Table of sheets that contain chlorine with computed energy above the bulk, minimum direct gap, layer spacing and electron affinity

We computed energy above the bulk, minimum direct gap, layer spacing and electron affinity with LDA in CP2K for 10 sheets that contain chlorine, and the table gives the results.

| crystal | form | energy above the bulk (J/m²) | minimum direct gap (eV) | layer spacing (Å) | electron affinity (eV) |
|---|---|---|---|---|---|
| MgCl2 | 3 layers | 0.170 | 5.17 | 5.526 | 3.295 |
| Mg2ZnCl6 | 2 layers | 0.151 | 4.98 | 5.572 | 3.387 |
| CdCl2 | 3 layers | 0.144 | 3.44 | 5.603 | 4.675 |
| MgCdCl4 | 2 layers | 0.151 | 4.00 | 5.622 | 4.205 |
| CdBiClO2 | 2 layers | 0.859 | 3.02 | 5.828 | 4.196 |
| ZnCdBr2Cl2 | 2 layers | 0.129 | 3.32 | 5.908 | 4.147 |
| BiClO | 2 layers | 0.377 | 2.88 | 7.242 | 5.332 |
| AlClO | 3 layers | 0.153 | 6.07 | 7.612 | 2.062 |
| ZrNCl | 3 layers | 0.149 | 2.09 | 8.970 | 5.053 |
| Bi2PICl2 | 2 layers | 0.259 | 1.02 | 10.634 | 4.274 |

As a rule, crystals with a larger minimum direct gap here have a smaller electron affinity, though not every pair follows it. The tendency does not hold for CdCl2 compared with CdBiClO2. Although the minimum direct gap of CdCl2 is larger, at 3.44 eV against 3.02 eV, its electron affinity of 4.675 eV is larger than the 4.196 eV of CdBiClO2. Of all entries, BiClO has the largest electron affinity, at 5.332 eV, and AlClO the smallest, at 2.062 eV.